## Poisson's ratio, elastic constant C12, shear modulus and volume per atom of crystals with the bcc structure

For 6 crystals with the bcc structure we calculated the Poisson's ratio, elastic constant C12, shear modulus and volume per atom with rev-vdW-DF2, using CP2K. The results are collected in the table below.

| crystal | Poisson's ratio | C12 (GPa) | shear modulus (GPa) | volume per atom (Å³) |
|---|---|---|---|---|
| Rb | 0.40 | 4 | 1 | 86.97 |
| Ta | 0.35 | 160 | 66 | 17.98 |
| W | 0.29 | 201 | 155 | 15.93 |
| Mo | 0.31 | 163 | 119 | 15.73 |
| Nb | 0.43 | 138 | 26 | 18.02 |
| Li | 0.33 | 12 | 5 | 20.85 |

The highest Poisson's ratio in the table belongs to Nb, and the lowest Poisson's ratio belongs to W. Sorting by shear modulus and by Poisson's ratio gives broadly opposite orders, since crystals with a higher shear modulus tend to have a lower Poisson's ratio. A counterexample: Ta (shear modulus 66 GPa, Poisson's ratio 0.35) and Li (shear modulus 5 GPa, Poisson's ratio 0.33). The shear modulus of Ta is higher, yet its Poisson's ratio is higher.